For 11 crystals that contain gallium, the density and volume per atom were calculated with PBE, using VASP. The results are collected in the following table. Unlike the other columns, the mean atomic mass was not calculated but taken from the chemical formula.

<table>
<tr><th>crystal</th><th>mean atomic mass (u)</th><th>density (g/cm³)</th><th>volume per atom (Å³)</th></tr>
<tr><td>GaIn2S3 (Immm)</td><td>66</td><td>5.0</td><td>21.9</td></tr>
<tr><td>Ga2SbAs (Pmm2)</td><td>84</td><td>5.2</td><td>26.8</td></tr>
<tr><td>Ga2SbP (Pmc2_1)</td><td>73</td><td>4.8</td><td>25.1</td></tr>
<tr><td>Ga3InSb3As (P3m1)</td><td>96</td><td>5.3</td><td>30.0</td></tr>
<tr><td>Li4GaTl3Se8 (R3m)</td><td>84</td><td>5.1</td><td>27.1</td></tr>
<tr><td>TaGaC2 (R3m)</td><td>69</td><td>8.3</td><td>13.7</td></tr>
<tr><td>GaCd4Ni5 (P4/m)</td><td>81</td><td>9.1</td><td>14.8</td></tr>
<tr><td>AlGaCo2Cu2As2 (P2_1)</td><td>61</td><td>7.2</td><td>14.1</td></tr>
<tr><td>GaIn3As2N2 (Pm)</td><td>74</td><td>6.0</td><td>20.3</td></tr>
<tr><td>AlGa6InN8 (Pm)</td><td>42</td><td>5.8</td><td>12.1</td></tr>
<tr><td>Ga6SbAs3PN (Cm)</td><td>67</td><td>5.1</td><td>21.8</td></tr>
</table>

- The mean atomic mass and the volume per atom went largely together: a higher mean atomic mass usually came with a larger volume per atom.
- This did not hold for GaCd4Ni5 and GaIn2S3. The mean atomic mass of GaCd4Ni5 was higher (81 u against 66 u), while its volume per atom was smaller (14.8 Å³ against 21.9 Å³).
- For the 4 crystals that contain antimony, the mean volume per atom was 25.9 Å³. For the rest of the table it was 17.7 Å³.
- Of all the crystals listed, Ga3InSb3As had the largest volume per atom and AlGa6InN8 the smallest.